**Young's modulus and lattice parameter b for a set of crystals of space group Pmmm that contain nitrogen: calculated values**

Listed below are 13 crystals of space group Pmmm that contain nitrogen together with their Young's modulus and lattice parameter b. Each value is the result of a PBEsol calculation performed in VASP 6.6.1.

| crystal | Young's modulus (GPa) | b (Å) |
|---|---|---|
| Li5MoAsPN | 133.5 | 5.32 |
| Y2InN3 | 268.8 | 4.81 |
| Y3ScIn2N6 | 283.9 | 4.73 |
| YScInN3 | 283.5 | 4.72 |
| YSc2InN4 | 293.7 | 4.67 |
| YSc3In2N6 | 297.6 | 4.66 |
| Zr2CN | 433.7 | 4.61 |
| YSc2AlN4 | 340.3 | 4.59 |
| Sc3InN4 | 335.7 | 4.53 |
| Sc2AlInN4 | 353.3 | 4.47 |
| Sc3GaN4 | 346.2 | 4.46 |
| Sc3AlN4 | 393.4 | 4.42 |
| Sc2AlGaN4 | 376.7 | 4.35 |

Of the crystals in the table, Zr2CN has the highest Young's modulus at 433.7 GPa, and Li5MoAsPN the lowest at 133.5 GPa. Across the table, the Young's modulus tends to decrease as the lattice parameter b increases, though not in every case.

The tendency does not hold for Zr2CN and Sc3GaN4: with 4.61 Å the lattice parameter b of Zr2CN is larger than the 4.46 Å of Sc3GaN4, while the Young's modulus of Zr2CN, 433.7 GPa, is higher than that of Sc3GaN4, 346.2 GPa. Averaged over the 4 crystals that contain aluminium, the Young's modulus is 365.9 GPa. For the others, the average is 297.4 GPa. The Young's modulus decreases monotonically in the series Sc3AlN4 393.4 GPa, Sc3GaN4 346.2 GPa, Sc3InN4 335.7 GPa, where only one element varies, down a group of the periodic table. These results do not demonstrate that all of the crystals can be made, and some exist only as hypothetical structures.